The 9 manganese-doped crystals that contain oxygen in this table are compared by change in volume per atom, maximum atomic spin moment, gap between filled and empty levels and distance to the site's neighbours. The calculations used r2SCAN and were run in the unnamed code.

| crystal | crystal structure | defect | change in volume (%) | max. spin moment of an atom (μB) | gap between filled and empty levels (eV) | mean distance to neighbours (Å) |
|---|---|---|---|---|---|---|
| MgZn3O4 | Cm | Mn-doped, −2.4% biaxial strain in the (11-20) plane, cell of 32 atoms | 0.595 | 3.9 | 0.450 | 2.02 |
| SnO2 | Pa-3 | Mn-doped, cell of 48 atoms | -1.460 | 2.8 | 1.806 | 1.95 |
| ZnSb2O4 | P4_2/mbc | Mn-doped, cell of 28 atoms | 1.237 | 4.1 | 0.997 | 2.15 |
| ZrO2 | P2_1/c | Mn-doped, cell of 24 atoms | -2.142 | 2.7 | 2.287 | 2.10 |
| NiO | R-3m | Mn-doped, cell of 28 atoms | 1.172 | 4.2 | 1.550 | 2.14 |
| GeO2 | P3_121 | Mn-doped, cell of 27 atoms | 0.598 | 2.4 | 1.335 | 1.76 |
| Ba2LaRuO6 | P-1 | Mn-doped, cell of 40 atoms | -1.068 | 2.7 | 0.000 | 1.94 |
| MgGeO3 | R-3 | Mn-doped, cell of 40 atoms | 0.989 | 4.3 | 2.353 | 2.16 |
| ZnO | zinc blende | Mn-doped, cell of 54 atoms | 0.416 | 4.2 | 0.202 | 2.03 |

As a rule, a larger distance to the site's neighbours goes with a larger maximum atomic spin moment, though not in every case. Compare Mn-doped ZrO2 (distance to the site's neighbours 2.10 Å, maximum atomic spin moment 2.7 μB) with Mn-doped MgZn3O4 (distance to the site's neighbours 2.02 Å, maximum atomic spin moment 3.9 μB). The distance to the site's neighbours is larger for Mn-doped ZrO2, but the maximum atomic spin moment is smaller, contrary to the tendency. The 3 crystals that contain zinc have a mean maximum atomic spin moment of 4.1 μB. For the others the mean is 3.2 μB.